**Table of effective hole mass and effective electron mass for crystals that contain nitrogen**

Listed here are 15 crystals that contain nitrogen with their effective hole mass and effective electron mass. These are calculated values, obtained with PBE in VASP 6.6.1, not measurements. All structures were first relaxed with PBEsol. Only then were the listed properties calculated, with a different method. The mean atomic mass is not a result of the calculations. It follows directly from the chemical formula.

```
crystal,structure,mean atomic mass (u),hole mass (mₑ),electron mass (mₑ)
Ti2SeN2,Cmc2_1,40.5,0.88,0.90
Sc2GaBN4,Pm,28.3,1.21,0.82
Sc2InBN4,R-3m,33.9,0.71,0.60
Sc3AlBN5,Cm,24.3,0.63,0.55
Si3N4,P6_3/m,20.0,1.04,0.50
Sc5InN6,C2/m,35.3,0.52,0.42
Ge2N2O,Cmc2_1,37.9,1.55,0.32
Sc3Al2InN6,C2/m,32.3,0.30,0.28
YSc2InN4,Cmme,43.7,0.37,0.27
Al3GaIn2N6,P1,38.7,0.54,0.22
InAlN2,Cm,42.5,0.50,0.17
Ge2SnN4,Imma,45.7,0.72,0.16
GaIn2BN4,Pm,45.8,0.28,0.15
InAlN2,R3m,42.5,0.35,0.14
Ga2InN3,Cmc2_1,49.4,0.32,0.11
```

Broadly, the mean atomic mass moves against the effective electron mass: a larger effective electron mass mostly goes with a lower mean atomic mass. One exception is Ti2SeN2. Its effective electron mass is larger than that of Sc3Al2InN6 (0.90 mₑ against 0.28 mₑ), yet its mean atomic mass is higher (40.5 u against 32.3 u). For the 9 crystals that contain indium, the mean effective electron mass comes to 0.26 mₑ. The remaining crystals give a mean of 0.54 mₑ.